### Overview of maximum atomic spin moment and density of states at the Fermi level for crystals of four elements

Below are 6 crystals of four elements with their maximum atomic spin moment and density of states at the Fermi level, as calculated in FLEUR with LDA (VWN). Before these calculations, all structures were relaxed with PBEsol. The mean atomic mass is simply derived from the formula, so it does not depend on the calculations.

| crystal | max. spin moment of an atom (μB) | mean atomic mass (u) | DOS at the Fermi level (states/eV per atom) |
|---|---|---|---|
| La2MnCoPb2 (P-4m2) | 3.30 | 134.3 | 1.143 |
| Y2MnCoPb2 (P-4m2) | 3.21 | 117.7 | 0.949 |
| HfVCoSi2 (I-4m2) | 0.72 | 68.9 | 0.680 |
| Mn2AlGaGe2 (P4mm) | 1.66 | 58.6 | 0.803 |
| Lu2TiCoO6 (Fm-3m) | 0.71 | 55.3 | 0.251 |
| La2TiCoO6 (Fm-3m) | 0.87 | 48.1 | 0.217 |

La2MnCoPb2 comes out with the largest maximum atomic spin moment, at 3.30 μB, while Lu2TiCoO6 has the smallest maximum atomic spin moment, at 0.71 μB. On the whole, the density of states at the Fermi level and the maximum atomic spin moment go up together: a higher density of states at the Fermi level tends to come with a larger maximum atomic spin moment. HfVCoSi2 and La2TiCoO6 do not follow this. The density of states at the Fermi level of HfVCoSi2 is higher (0.680 states/eV per atom versus 0.217 states/eV per atom), but its maximum atomic spin moment of 0.72 μB is smaller than the 0.87 μB of La2TiCoO6. Crystals that contain manganese (3 of them) have a mean maximum atomic spin moment of 2.72 μB, compared with 0.77 μB for the others.